For 6 crystals of space group P-43m that contain sulfur, we calculated the lattice parameter a and density with PET-OMAD-S+D3(BJ) in UPET, and the results are gathered in the table below. The mean atomic mass is simply worked out from the formula, so it is not a result of the calculations.

```
crystal  a (Å)  density (g/cm³)  mean atomic mass (u)
Cd4Te3S   6.25             5.88                108.06
Cd4Se3S   5.96             5.65                 89.83
Cu4SO     4.49             5.54                 50.37
Cd4TeS3   5.93             5.36                 84.18
Cd4SeS3   5.83             5.23                 78.10
ZnCd3S4   5.65             4.88                 66.36
```

Cd4Te3S has the largest lattice parameter a of the table, 6.25 Å. At the other end is Cu4SO, with 4.49 Å. The two orders coincide completely: sorted by mean atomic mass or sorted by lattice parameter a, the crystals appear in the same sequence.